# Comparing effective hole mass and minimum direct gap across single layers

The table gives calculated effective hole mass and minimum direct gap for 11 single layers. The calculations were done in GPAW at the PBEsol level. The structures we used were relaxed beforehand with a different method, r2SCAN.

| crystal | hole mass (mₑ) | minimum direct gap (eV) |
|---|---|---|
| ZrBr2 | 0.94 | 0.6 |
| MgSn3O4 | 5.65 | 2.7 |
| ScBiSb2Te6 | 0.89 | 1.1 |
| ScBi2SbTe6 | 1.02 | 1.2 |
| CdSn3O4 | 3.40 | 1.5 |
| CdI2 | 0.90 | 2.8 |
| MgI2 | 0.83 | 4.2 |
| ZnI2 | 0.47 | 2.5 |
| ScBiSb2S6 | 1.01 | 1.5 |
| ScBiSb2Se6 | 0.99 | 1.4 |
| ZnSn3O4 | 4.13 | 2.7 |

Of all the crystals in the table, MgSn3O4 has the largest effective hole mass (5.65 mₑ) and ZnI2 the smallest (0.47 mₑ). For these crystals, the minimum direct gap does not follow the effective hole mass in any obvious way. We split the table into the 3 crystals that contain oxygen and the others. The mean effective hole mass is 4.39 mₑ for the first group and 0.88 mₑ for the second.